Density of states near the Fermi level and Fermi velocity of crystals of space group P4/mmm that contain tungsten

For 7 crystals of space group P4/mmm that contain tungsten, the density of states near the Fermi level and Fermi velocity were calculated with PBEsol in CP2K, and the results are collected in the table. The calculations start from structures that had already been relaxed with PBE. The mean atomic mass follows from the formula alone and does not come from the calculations.

```
crystal,DOS within 0.2 eV of the Fermi level (states/eV per atom),mean atomic mass (u),mean Fermi velocity (×10⁵ m/s)
CuW,0.80,123.69,4.885
ZrRu2W,0.98,119.30,3.445
HfWN2,0.53,97.59,6.303
WMoN2,0.75,76.95,5.374
ZrWN2,0.54,75.77,6.278
VWN2,0.73,65.70,4.392
TiWN2,0.55,64.93,6.511
```

On the whole, the crystals whose Fermi velocity is higher are those whose density of states near the Fermi level is lower. One counterexample is CuW, whose Fermi velocity of 4.885 ×10⁵ m/s is higher than that of VWN2 (4.392 ×10⁵ m/s), although its density of states near the Fermi level, 0.80 states/eV per atom, is higher than the 0.73 states/eV per atom of VWN2. Going down a group of the periodic table does not change the Fermi velocity in a single direction here: TiWN2 6.511 ×10⁵ m/s, ZrWN2 6.278 ×10⁵ m/s, HfWN2 6.303 ×10⁵ m/s. Of the crystals in the table, TiWN2 has the highest Fermi velocity at 6.511 ×10⁵ m/s, and ZrRu2W has the lowest, at 3.445 ×10⁵ m/s.